## Calculated density and volume per atom of crystals of three elements

This table brings together 10 crystals of three elements and reports their density and volume per atom, which we compute with PET-OMat-S in UPET. The formula alone determines the mean atomic mass, so this column is not a calculated result.

| crystal | mean atomic mass (u) | density (g/cm³) | volume per atom (Å³) |
|---|---|---|---|
| SrZrPt4 (F-43m) | 159.9 | 14.05 | 18.891 |
| NbMo2N3 (P-6m2) | 54.5 | 8.69 | 10.403 |
| Nb3VN4 (P-6m2) | 48.2 | 7.61 | 10.526 |
| Ti2SiPb (P-6m2) | 82.8 | 6.89 | 19.953 |
| Zr2V3N5 (R-3m) | 40.5 | 6.66 | 10.099 |
| HfVSe4 (Cmmm) | 90.9 | 6.34 | 23.820 |
| SiSn2C (R3m) | 69.4 | 5.28 | 21.835 |
| MgGeAs2 (R-3m) | 61.7 | 5.00 | 20.497 |
| ZrSnS4 (Cmmm) | 56.4 | 3.95 | 23.683 |
| MgBe3O4 (I-42m) | 14.4 | 2.93 | 8.167 |

Of all entries, HfVSe4 shows the largest volume per atom (23.820 Å³), while MgBe3O4 shows the smallest (8.167 Å³). Crystals with a larger volume per atom tend to have a higher mean atomic mass as well. Compare ZrSnS4 with SrZrPt4: the volume per atom of ZrSnS4, 23.683 Å³, exceeds that of SrZrPt4, 18.891 Å³, yet the mean atomic mass of ZrSnS4, 56.4 u, is lower than the 159.9 u of SrZrPt4. Of the crystals in the table, 3 contain nitrogen. Their mean volume per atom is 10.343 Å³, against 19.549 Å³ for the remainder.